## Table of quasiparticle mass enhancement, maximum instantaneous d-shell moment, Sommerfeld coefficient and maximum lasting d-shell moment: crystals of space group R-3m

For 19 crystals of space group R-3m, the quasiparticle mass enhancement, maximum instantaneous d-shell moment, Sommerfeld coefficient and maximum lasting d-shell moment given here were computed at the PBEsol+DMFT level using w2dynamics. The crystal structures used here had previously been relaxed with r2SCAN. The calculations assume a paramagnet at 600 K.

```
crystal     mass enhancement  max. instantaneous moment of a d shell (μB)  Sommerfeld coefficient γ (mJ/(K²·mol of atoms))  max. lasting moment of a d shell (μB)
AgPd                   1.046                                         0.61                                             0.62                                    0.0
TaPd                   1.011                                         0.78                                             2.31                                    0.0
CuPtO2                 1.912                                         0.95                                             3.84                                    0.5
Hf2Al3Rh               1.015                                         1.19                                             1.95                                    0.0
ScTiN2                 1.131                                         1.38                                             0.83                                    0.1
NbGaO2                 1.083                                         1.53                                             0.74                                    0.1
Ti2Co3Pt3              1.704                                         1.59                                             3.38                                    0.5
TiZnH6                 1.208                                         1.61                                             0.88                                    0.2
ZrNbC2                 1.037                                         1.65                                             0.78                                    0.1
TaNbC2                 1.036                                         1.66                                             0.83                                    0.0
TaNb                   1.036                                         1.72                                             2.06                                    0.0
NbIn                   1.127                                         1.76                                             2.00                                    0.1
Zr2V2C3N               1.330                                         1.79                                             1.73                                    0.3
V4C3O                  1.322                                         1.80                                             1.43                                    0.3
Co3CuPd4O8             1.359                                         1.82                                             3.70                                    1.8
MnB2                   1.517                                         1.90                                             1.92                                    0.4
VGaSe2                 1.462                                         1.99                                             1.82                                    0.5
ZrFe6Ge4               3.843                                         2.24                                            25.06                                    1.6
Mn5Si2                 3.207                                         2.52                                            13.74                                    1.7
```

- The largest quasiparticle mass enhancement in the table belongs to ZrFe6Ge4 (3.843), and the smallest to TaPd (1.011).
- A larger maximum lasting d-shell moment usually goes with a larger quasiparticle mass enhancement in this table.
- The trend does not hold for Co3CuPd4O8 and CuPtO2. Although the maximum lasting d-shell moment of Co3CuPd4O8 is larger (1.8 μB compared with 0.5 μB), its quasiparticle mass enhancement of 1.359 is smaller than the 1.912 of CuPtO2.